Films with (001) faces: band gap and surface energy

The table below lists the band gap and surface energy of 9 films with (001) faces, all calculated with r2SCAN in VASP 6.6.1.

| crystal | crystal structure | film | band gap (eV) | surface energy (J/m²) |
|---|---|---|---|---|
| HfTiO4(001) | C2/m | 6.5 Å | 3.7 | 0.68 |
| HfO2(001) | P4_2/mnm | 4.8 Å | 3.1 | 2.58 |
| PbSe(001) | rock salt | 6.2 Å | 1.7 | 0.17 |
| AlAs(001) | rock salt | 13.1 Å | 0.0 | 0.48 |
| ReTeS(001) | F-43m | 5.0 Å | 0.0 | 0.59 |
| La(001) | fcc | 10.3 Å | 0.0 | 0.76 |
| Pt(001) | fcc | 7.8 Å | 0.0 | 2.04 |
| Rh(001) | fcc | 17.0 Å | 0.0 | 2.60 |
| ZrAg(001) | P4/nmm | 6.5 Å | 0.0 | 2.61 |

The surface energy ranges from 0.17 J/m² for PbSe(001) to 2.61 J/m² for ZrAg(001). For these crystals, the band gap and the surface energy appear to be unrelated.